# Calculated density and mean nearest-neighbour distance for crystals of space group Amm2

Here are 11 crystals of space group Amm2 with their density and mean nearest-neighbour distance, calculated with r2SCAN using VASP. The average atomic mass column needs no calculation beyond the formula itself.

```
crystal      density (g/cm³)  mean atomic mass (u)  mean nearest-neighbour distance (Å)
CsRbSr2Cl6               3.0                  60.6                                 2.98
NbSi                     6.3                  60.5                                 2.63
Ga4Sb3As                 5.5                  89.9                                 2.56
Ni2PtSi3Ge3              7.6                  68.3                                 2.42
Al3InAs2P2               3.7                  50.9                                 2.42
Zn3CdSeS3                4.6                  60.5                                 2.39
Ba3SrZr2O8               5.8                  57.9                                 2.24
Nb2CN                    7.9                  53.0                                 2.23
Ba2TaBiO6                7.5                  76.1                                 2.15
Hf2SnPb3O9               9.8                  82.8                                 2.10
WMoSO3                   7.8                  60.0                                 2.04
```

There is a tendency for a higher density to come with a smaller mean nearest-neighbour distance. NbSi doesn't follow this. Its density is higher than that of Zn3CdSeS3 (6.3 g/cm³ against 4.6 g/cm³), yet its mean nearest-neighbour distance, 2.63 Å, is larger than the 2.39 Å of Zn3CdSeS3. The largest mean nearest-neighbour distance belongs to CsRbSr2Cl6 (2.98 Å), while WMoSO3 has the smallest (2.04 Å).